**Calculated formation energy, mean nearest-neighbour distance and density of crystals that contain silicon**

Below are the formation energy, mean nearest-neighbour distance and density of 15 crystals that contain silicon. These were computed, not measured. We used PBE as run in VASP. The mean atomic mass came from the formula alone, not from the calculations.

| crystal | mean atomic mass (u) | formation energy (eV/atom) | mean nearest-neighbour distance (Å) | density (g/cm³) |
|---|---|---|---|---|
| HfTaSiGe (Pmmm) | 115 | −0.3022 | 2.67 | 11.0 |
| TiWSi2 (P-6m2) | 72 | −0.2763 | 2.59 | 8.0 |
| ZrHfSi2 (Cmmm) | 81 | −0.5097 | 2.73 | 7.5 |
| Co3NiSi3Ge (R3) | 49 | −0.4591 | 2.34 | 7.1 |
| ZrTi2Ta2Si5 (R3m) | 69 | −0.3377 | 2.57 | 6.6 |
| ZrTi2PtSi4 (Pm) | 62 | −0.6346 | 2.58 | 6.6 |
| NbSi2 (I4/mmm) | 50 | −0.4559 | 2.69 | 5.6 |
| Co2NiRuSi8 (R3m) | 42 | −0.4004 | 2.32 | 5.2 |
| Ti3PdSi4 (Pc) | 45 | −0.5715 | 2.45 | 5.0 |
| Ge2SiN4 (Cc) | 33 | −0.3103 | 1.79 | 5.0 |
| Si2Ge3Sn5 (Cm) | 87 | 0.0776 | 2.59 | 5.0 |
| Si5Ge4SnC2 (Cm) | 48 | 0.2375 | 2.14 | 4.3 |
| SiGe (Iba2) | 50 | 0.1747 | 2.40 | 4.2 |
| Si11C5 (Pm) | 23 | 0.5019 | 1.90 | 2.7 |
| SiO2 (Fddd) | 20 | −2.7947 | 1.62 | 2.4 |

The largest mean nearest-neighbour distance belonged to ZrHfSi2. It came to 2.73 Å. The smallest belonged to SiO2, at 1.62 Å. We saw a tendency in the table. Where the mean nearest-neighbour distance was larger, the mean atomic mass was mostly higher too. The tendency failed for NbSi2 and TiWSi2. NbSi2 had a larger mean nearest-neighbour distance (2.69 Å against 2.59 Å). But its mean atomic mass of 50 u was lower than the 72 u of TiWSi2. The mean nearest-neighbour distance was almost equal for HfTaSiGe (2.67 Å) and NbSi2 (2.69 Å). The mean atomic mass was not: 115 u and 50 u.